# Crystals that contain tellurium: calculated formation energy, density and mean nearest-neighbour distance

Calculations with GPAW 26.7.0 at the PBEsol level supply the formation energy, density and mean nearest-neighbour distance of the 11 crystals that contain tellurium assembled in the table.

```
crystal      structure  formation energy (eV/atom)  density (g/cm³)  mean nearest-neighbour distance (Å)
ZrHfTeO3          Pmm2                      −2.661            6.909                               2.1712
Ba2FeTeO6        Fm-3m                      −1.989            6.781                               2.2065
Ga4Te3Se2S          P1                      −0.421            5.183                               2.4493
In2Ag2Te3Se         C2                      −0.255            6.014                               2.6663
Ga3In5Te8           C2                      −0.227            6.380                               2.8079
NaCdCuTe2        P-4m2                      −0.254            5.504                               2.8079
Rb2TeBr3Cl3        R3m                      −1.284            3.728                               2.8441
Ge3PbTe2Se2       C2/m                      −0.212            6.885                               2.8445
MgMn3Cd2Te6     P4/mmm                      −0.140            6.597                               2.8942
Sn2TeS            R-3m                      −0.358            6.110                               2.9487
SnSb2Te4         I-4m2                      −0.066            6.405                               3.0325
```

- Taken together, the entries show the formation energy growing with the mean nearest-neighbour distance in most cases, so that a larger mean nearest-neighbour distance mostly goes with a higher formation energy.
- A counterexample is provided by Rb2TeBr3Cl3, whose mean nearest-neighbour distance is larger than that of In2Ag2Te3Se (2.8441 Å against 2.6663 Å) while its formation energy is lower (−1.284 eV/atom against −0.255 eV/atom).
- Rb2TeBr3Cl3 and Ge3PbTe2Se2 have nearly the same mean nearest-neighbour distance, 2.8441 Å and 2.8445 Å, but clearly different formation energies, −1.284 eV/atom and −0.212 eV/atom.
- The mean nearest-neighbour distance spans the range from 2.1712 Å for ZrHfTeO3 to 3.0325 Å for SnSb2Te4.